Films that contain titanium: calculated minimum direct gap, ionisation energy and electron affinity

The table below lists minimum direct gap, ionisation energy and electron affinity for 7 films that contain titanium. All values were calculated with LDA in CP2K. Before the calculations, the structures were relaxed using PBEsol.

```
crystal         crystal structure    film  minimum direct gap (eV)  ionisation energy (eV)  electron affinity (eV)
TiO2(100)                P4_2/mnm   6.9 Å                      2.0                    8.08                     6.0
Rb2TiCl6(111)               Fm-3m  17.1 Å                      2.1                    6.81                     4.8
ZrTiO4(100)                  C2/m  18.2 Å                      3.3                    7.42                     4.2
KLaTi2O6(100)               I-42m  10.9 Å                      2.3                    6.48                     4.1
TiAlN2(11-20)                P3m1   6.3 Å                      0.4                    3.71                     3.3
La2MgTiO6(010)             P2_1/c   5.6 Å                      3.4                    5.54                     2.3
KLaTiO4(100)               P4/nmm   7.6 Å                      2.9                    4.88                     2.0
```

In this set, the electron affinity spans 2.0 eV (KLaTiO4(100)) to 6.0 eV (TiO2(100)). As a general tendency, the ionisation energy is higher in crystals whose electron affinity is larger.

Rb2TiCl6(111) and ZrTiO4(100) go against this trend: Rb2TiCl6(111) has the larger electron affinity of the two (4.8 eV against 4.2 eV), yet its ionisation energy is lower (6.81 eV against 7.42 eV). The 3 crystals that contain lanthanum have a mean electron affinity of 2.8 eV, compared with 4.6 eV for the rest.